Listed here are 12 films that contain aluminium together with their band gap and mean nearest-neighbour distance, each calculated with r2SCAN in VASP.

```
crystal	crystal structure	film	band gap (eV)	mean nearest-neighbour distance (Å)
TiAl(100)	P4/nmm	7.0 Å	0.0	2.7198
Al2Pd(311)	antifluorite	8.9 Å	0.0	2.4968
Al2SbAs(11-20)	R3m	10.5 Å	0.8	2.4964
AlInSbP(11-20)	R3m	4.3 Å	2.0	2.4337
Ga3AlAs4(11-20)	P3m1	6.0 Å	1.2	2.4306
Al4SbAsP2(11-20)	R3m	10.1 Å	0.7	2.3932
Al5As3P2(100)	I-4m2	7.9 Å	1.6	2.3742
Al2InP3(11-20)	P3m1	6.0 Å	0.9	2.3643
AlP(10-10)	wurtzite	16.7 Å	2.2	2.3354
AlSiP3(001)	Pnma	6.1 Å	1.4	2.2628
Sc3Al2N5(100)	C2/m	17.6 Å	1.2	2.0498
ScAl3N4(11-20)	P3m1	4.8 Å	2.3	1.8562
```

Of the crystals in the table, TiAl(100) has the largest mean nearest-neighbour distance (2.7198 Å) and ScAl3N4(11-20) the smallest (1.8562 Å). There is a general tendency for the band gap to be smaller in crystals whose mean nearest-neighbour distance is larger. AlInSbP(11-20) and Al2InP3(11-20) run against this tendency. AlInSbP(11-20) has the larger mean nearest-neighbour distance of the two (2.4337 Å against 2.3643 Å), yet its band gap is larger (2.0 eV against 0.9 eV). A similar mean nearest-neighbour distance does not imply a similar band gap: Al2InP3(11-20) (2.3643 Å) and AlP(10-10) (2.3354 Å) have values of the band gap of 0.9 eV and 2.2 eV.